### Point defects in crystals that contain cadmium and their calculated outward shift of the neighbours and gap between filled and empty levels

The table below gives the outward shift of the neighbours and gap between filled and empty levels of 13 point defects in crystals that contain cadmium, as calculated with PBE in VASP 6.6.1.

```
crystal      crystal structure                                                                        defect  mean outward shift of neighbours (Å)  gap between filled and empty levels (eV)
Cd3TeSeS                  P3m1                              Se-on-S antisite (site 2 of 2), cell of 36 atoms                                 0.088                                      0.00
ZrHfCd2O6                   R3                             Zr-on-Cd antisite (site 2 of 2), cell of 30 atoms                                −0.395                                      0.02
ZnCd4TeSe4                 R3m                                    Cd vacancy (site 1 of 4), cell of 29 atoms                                −0.339                                      0.00
CdHg2Te3                    C2  Cd-on-Hg antisite, −1.2% biaxial strain in the (001) plane, cell of 24 atoms                                −0.009                                      0.61
HgCdTe2                     P1                                    Hg vacancy (2-fold site), cell of 23 atoms                                 0.542                                      0.66
GaInCdO4                  Imma                                                  Cd vacancy, cell of 27 atoms                                 0.093                                      0.00
ZnCd3Se4                  P3m1                                           Cd-on-Zn antisite, cell of 32 atoms                                 0.134                                      0.58
MgAl4CdO8                F-43m                           O vacancy (next to 3 Al and 1 Cd), cell of 27 atoms                                −0.107                                      2.03
CdHgSeS                    R3m                                           Cd-on-Hg antisite, cell of 28 atoms                                −0.022                                      0.00
ZnCd3Se2S2                P3m1                   Cd-on-Se antisite (next to 1 Cd and 3 Zn), cell of 32 atoms                                 0.165                                      0.21
Cd4TeSe2S                 P3m1                                    Se vacancy (site 1 of 2), cell of 31 atoms                                −0.212                                      0.46
MgZnCd2O4                   Pm                             Zn-on-Cd antisite (site 1 of 2), cell of 32 atoms                                −0.183                                      0.56
Zn2Cd2Te3Se               Pmm2                                                  Zn vacancy, cell of 31 atoms                                −0.126                                      0.00
```

The outward shift of the neighbours and the gap between filled and empty levels do not appear to be related in any systematic way here.